**Crystals of space group P4/mbm that contain arsenic compared by lattice parameter c and formation energy**

Below are 11 crystals of space group P4/mbm that contain arsenic with their lattice parameter c and formation energy, as calculated using VASP with PBE.

```
crystal,c (Å),formation energy (eV/atom)
Dy9Ni2As4,4.00,-0.888
Y9Co2As4,4.02,-0.853
Dy9Co2As4,4.00,-0.836
Zr9Co2As4,3.71,-0.824
Zr7Hf2Co2As4,3.71,-0.818
Dy4Zr5Ni2As4,3.87,-0.811
Er4Zr5Co2As4,3.81,-0.768
Hf9Co2As4,3.63,-0.734
Tm4Zr5Fe2As4,3.81,-0.691
V9Co2As4,3.34,-0.247
Zn2Ni5B2As,2.87,-0.189
```

Of all entries, Zn2Ni5B2As has the highest formation energy at -0.189 eV/atom, while Dy9Ni2As4 has the lowest at -0.888 eV/atom. Lattice parameter c and formation energy tend to move in opposite directions here, with some exceptions.

Against the tendency, Dy4Zr5Ni2As4 shows a larger lattice parameter c than Zr9Co2As4 (3.87 Å vs. 3.71 Å), while its formation energy is higher (-0.811 eV/atom vs. -0.824 eV/atom). The same break in the pattern appears for Er4Zr5Co2As4 and Zr7Hf2Co2As4. Er4Zr5Co2As4's lattice parameter c is larger, at 3.81 Å against 3.71 Å, whereas Er4Zr5Co2As4's formation energy is higher, at -0.768 eV/atom against -0.818 eV/atom.